Below are the mean nearest-neighbour distance and net spin moment per atom of 7 crystals that contain germanium. All values come from calculations with PBE in VASP.

| crystal | mean nearest-neighbour distance (Å) | net moment per atom (μB) |
|---|---|---|
| Gd2MgGe2 (P4/mbm) | 2.7974 | 2.828 |
| MnFeNi2Ge2 (P-6m2) | 2.4253 | 0.885 |
| FeNiGe (P6_3/mmc) | 2.4195 | 0.779 |
| Ni4SiGeO8 (F-43m) | 1.8296 | 0.571 |
| MgCo6Ge6 (P6/mmm) | 2.4473 | 0.000 |
| HfCo6Ge6 (P6/mmm) | 2.4531 | 0.000 |
| BaMnGe (P4/nmm) | 2.8252 | 0.000 |

For these crystals, knowing the net spin moment per atom says little about the mean nearest-neighbour distance.